## Calculated mean nearest-neighbour distance, band gap and effective electron mass of crystals of space group P2_1/m

Using PBEsol as implemented in SIESTA, the mean nearest-neighbour distance, band gap and effective electron mass of 7 crystals of space group P2_1/m were calculated. The results are shown below.

```
crystal     mean nearest-neighbour distance (Å)  band gap (eV)  electron mass (mₑ)
Cs2ZnCl4                                 2.6059           4.68               0.428
Ba2GeSe2S2                               2.5301           1.44               0.523
LuScO3                                   2.0927           3.78               1.093
HfSn2N4                                  2.0655           0.68               0.278
PbSO3                                    1.7780           3.22               0.676
Li4H3BrO3                                1.4719           4.54               0.519
Li4H3ClO3                                1.4614           4.66               0.573
```

In this table, the effective electron mass and the band gap show no clear relation to each other. A similar effective electron mass does not mean a similar band gap here: Ba2GeSe2S2 and Li4H3BrO3 have effective electron masses of 0.523 mₑ and 0.519 mₑ, but band gaps of 1.44 eV and 4.54 eV. Averaged over the 4 crystals that contain oxygen, the band gap is 4.05 eV, compared with 2.27 eV for the rest. Of all entries, HfSn2N4 has the smallest band gap at 0.68 eV, and Cs2ZnCl4 the largest at 4.68 eV. With PBEsol, the calculated band gaps tend to be smaller than those found by measurement.